Computed work function and density of states near the Fermi level across films that contain gallium

Each of the 7 films that contain gallium in the table was calculated with revPBE in SIESTA, and the rows give the resulting work function and density of states near the Fermi level. The structures used here had been relaxed beforehand with a different method, PBEsol.

| crystal | crystal structure | film | work function (eV) | DOS within 0.2 eV of the Fermi level (states/eV per atom) |
|---|---|---|---|---|
| GaIn2Te2Se(11-20) | P3m1 | 6.3 Å | 4.33 | 0.17 |
| GaB2N3(110) | – | 8 Å, Ga at the surface | 2.72 | 0.20 |
| Ga10In3C2(0001) | – | 12 Å, In at the surface | 3.19 | 0.30 |
| GaInPt(110) | half-Heusler | 10.9 Å | 4.06 | 0.44 |
| Ga10Sn3C2(0001) | – | 12 Å, Sn at the surface | 4.45 | 0.47 |
| GaPd2Sb(100) | Pmn2_1 | 5.6 Å | 4.25 | 0.54 |
| TiGa(110) | P4/mmm | 21.6 Å | 3.65 | 0.80 |

Of all crystals in the table, Ga10Sn3C2(0001) has the largest work function, at 4.45 eV, and GaB2N3(110) the smallest, at 2.72 eV. Sorting by work function does not put the density of states near the Fermi level values into any recognisable order.